Films with (10-10) faces and their mean nearest-neighbour distance and surface energy

For 9 films with (10-10) faces we compute the mean nearest-neighbour distance and surface energy with PET-OMat-S, using UPET, and collect the results in the table below.

```
crystal	crystal structure	film	mean nearest-neighbour distance (Å)	surface energy (J/m²)
BN(10-10)	wurtzite	15.5 Å	1.53	2.069
GaInO3(10-10)	P6_3/mmc	11.5 Å	2.00	0.892
Ti2O(10-10)	CdI2 type	5.2 Å	2.04	2.113
HfN(10-10)	NiAs type	5.5 Å	2.19	1.460
CrFe2(10-10)	P-3m1	3.4 Å	2.32	2.779
AlP(10-10)	wurtzite	13.4 Å	2.35	0.791
CoNi(10-10)	R-3m	4.2 Å	2.36	2.395
NbW2(10-10)	P-3m1	11.7 Å	2.67	3.267
MgGaAu2(10-10)	P6_3/mmc	7.6 Å	2.69	1.001
```

Among these crystals, MgGaAu2(10-10) has the largest mean nearest-neighbour distance, 2.69 Å, and BN(10-10) the smallest, 1.53 Å. Across the table, the surface energy and the mean nearest-neighbour distance vary without a recognizable pattern.